Point defects in crystals that contain yttrium compared by maximum gap near the Fermi level and maximum atomic spin moment

Below are 9 point defects in crystals that contain yttrium with their maximum gap near the Fermi level and maximum atomic spin moment, all calculated with HSEsol using VASP. The structures had been relaxed beforehand with a different method, PBEsol.

| crystal | crystal structure | defect | max. gap near the Fermi level (eV) | max. spin moment of an atom (μB) |
|---|---|---|---|---|
| CsY2AsC | P4mm | N-doped, cell of 30 atoms | 0.74 | 0.073 |
| LaYO3 | P-3m1 | 16.7% Ba | 5.22 | 0.155 |
| LuYO3 | P3m1 | Ba-doped, +1% biaxial strain in the (0001) plane, cell of 30 atoms | 5.40 | 0.164 |
| YAl2N3 | Cmc2_1 | 25% Zn | 2.46 | 0.298 |
| Y2Nb2SeSN4 | P-6m2 | 25% C | 0.40 | 0.314 |
| LaYTa2O8 | P2 | Ta interstitial, cell of 25 atoms | 2.96 | 0.359 |
| Y3ScO6 | P3m1 | N-doped, cell of 30 atoms | 2.74 | 0.517 |
| PaYO4 | I4_1/amd | Pa vacancy, cell of 23 atoms | 3.11 | 0.543 |
| YNbO4 | P2/c | Nb vacancy, cell of 23 atoms | 1.57 | 0.820 |

In this table, maximum atomic spin moment and maximum gap near the Fermi level show no clear relation.